**Table of effective hole mass, Debye temperature and birefringence for crystals that contain tin**

This table gives the effective hole mass, Debye temperature and birefringence for 6 crystals that contain tin. The values come from calculations with PBEsol, done in VASP 6.6.1.

| crystal | structure | hole mass (mₑ) | elastic Debye temperature (K) | birefringence, extraordinary less ordinary index |
|---|---|---|---|---|
| Si3SnC4 | P-43m | 0.602 | 832.15 | 0.000 |
| Si5SnN8 | I-4 | 1.306 | 793.46 | 0.002 |
| Si2SnC3 | P6_3mc | 0.563 | 754.61 | 0.110 |
| Sr6SnO8 | Fm-3m | 1.217 | 423.81 | 0.000 |
| TiNiSn | half-Heusler | 0.924 | 408.79 | 0.000 |
| TiPdSn | half-Heusler | 0.925 | 322.63 | 0.000 |

For these crystals, the effective hole mass and the birefringence appear unrelated.